## The ionisation energy and minimum direct gap of films with (11-20) faces

Using Quantum ESPRESSO 7.5 with PBE, the ionisation energy and minimum direct gap were calculated for 9 films with (11-20) faces, and the results are gathered in the table.

```
crystal            crystal structure             film  ionisation energy (eV)  minimum direct gap (eV)
ZnSe(11-20)                 wurtzite            6.1 Å                    5.93                      2.2
Ca3Se2S(11-20)                 P-6m2            6.1 Å                    4.51                      2.0
GaAlP2(11-20)                   P3m1            7.8 Å                    5.71                      1.9
Zn5Te3Se2(11-20)                 R3m            6.4 Å                    5.41                      1.8
MgZn3Te2S2(11-20)               P3m1           10.4 Å                    5.29                      1.7
ZnSiN2(11-20)                    R3m            7.6 Å                    5.53                      1.2
Si3GeSn2(11-20)                 P3m1  8.4 Å, H-capped                    4.57                      1.1
Cs2O(11-20)                     R-3m           10.7 Å                    2.11                      0.6
LiBiO3(11-20)                   R-3c            5.5 Å                    6.97                      0.4
```

No obvious connection between the ionisation energy and the minimum direct gap emerges from these values.